The table lists 10 crystals that contain potassium with their density and minimum optical phonon frequency, calculated with PET-OMAD-S in UPET 0.3.1. Mean atomic masses are taken from the formulas, not from the calculations.

```json
[
  {"crystal": "K2WO4", "structure": "C2/m", "density (g/cm³)": 4.25, "mean atomic mass (u)": 46.6, "min. optical phonon at Γ (cm⁻¹)": 21},
  {"crystal": "KNbH3", "structure": "cubic perovskite", "density (g/cm³)": 3.67, "mean atomic mass (u)": 27.0, "min. optical phonon at Γ (cm⁻¹)": 40},
  {"crystal": "K6ICl5", "structure": "Cmmm", "density (g/cm³)": 2.27, "mean atomic mass (u)": 44.9, "min. optical phonon at Γ (cm⁻¹)": 31},
  {"crystal": "K2Be2SbAs", "structure": "P-6m2", "density (g/cm³)": 3.30, "mean atomic mass (u)": 48.8, "min. optical phonon at Γ (cm⁻¹)": 53},
  {"crystal": "KYCu10", "structure": "P6/mmm", "density (g/cm³)": 7.19, "mean atomic mass (u)": 63.6, "min. optical phonon at Γ (cm⁻¹)": 79},
  {"crystal": "K3I2Br", "structure": "P4/mmm", "density (g/cm³)": 3.53, "mean atomic mass (u)": 75.2, "min. optical phonon at Γ (cm⁻¹)": 25},
  {"crystal": "KZnF3", "structure": "cubic perovskite", "density (g/cm³)": 4.02, "mean atomic mass (u)": 32.3, "min. optical phonon at Γ (cm⁻¹)": 115},
  {"crystal": "K2TeCl6", "structure": "Fm-3m", "density (g/cm³)": 2.70, "mean atomic mass (u)": 46.5, "min. optical phonon at Γ (cm⁻¹)": -44},
  {"crystal": "K3AuO", "structure": "Pm-3m", "density (g/cm³)": 3.91, "mean atomic mass (u)": 66.1, "min. optical phonon at Γ (cm⁻¹)": 43},
  {"crystal": "KNbO3", "structure": "cubic perovskite", "density (g/cm³)": 4.71, "mean atomic mass (u)": 36.0, "min. optical phonon at Γ (cm⁻¹)": -169}
]
```

No tendency linking the density to the minimum optical phonon frequency can be made out from these values. The minimum optical phonon frequency ranges from −169 cm⁻¹ for KNbO3 to 115 cm⁻¹ for KZnF3. Split by whether they contain oxygen, the crystals give mean minimum optical phonon frequencies of −35 cm⁻¹ (3 crystals) and 43 cm⁻¹ (the rest). Where a phonon frequency is given as negative in the table, an imaginary frequency is meant, and the structure cannot be taken as stable in this form.